Here are the volume per atom, minimum direct gap, lattice parameter c and formation energy for 8 crystals of space group I4/mcm that contain oxygen. All values were calculated with LDA, using SIESTA 5.4.2.

| crystal | volume per atom (Å³) | minimum direct gap (eV) | c (Å) | formation energy (eV/atom) |
|---|---|---|---|---|
| ScInO3 | 12.297 | 1.4 | 7.76 | -2.4153 |
| MgSnO3 | 11.769 | 1.7 | 7.88 | -2.1441 |
| MgZrO3 | 12.095 | 2.0 | 7.96 | -3.2838 |
| MgHfO3 | 11.803 | 2.1 | 7.90 | -3.3856 |
| MgTiO3 | 10.088 | 2.3 | 7.48 | -3.2948 |
| ScGaO3 | 10.008 | 2.6 | 7.32 | -2.8985 |
| ScAlO3 | 9.050 | 2.7 | 7.13 | -3.7085 |
| SrHfO3 | 13.069 | 4.1 | 8.19 | -3.9705 |

SrHfO3 has the largest lattice parameter c in the table, 8.19 Å, and ScAlO3 the smallest, 7.13 Å. Crystals with a larger volume per atom mostly have a larger lattice parameter c as well. Compare ScInO3 and MgHfO3: the volume per atom is larger for ScInO3 (12.297 Å³, against 11.803 Å³), but the lattice parameter c is smaller (7.76 Å, against 7.90 Å). No uniform trend of the lattice parameter c accompanies the steps down the group in MgTiO3 7.48 Å, MgZrO3 7.96 Å, MgHfO3 7.90 Å. If you separate the 3 crystals that contain scandium from the others, the mean lattice parameter c comes to 7.40 Å for them and 7.88 Å for the rest.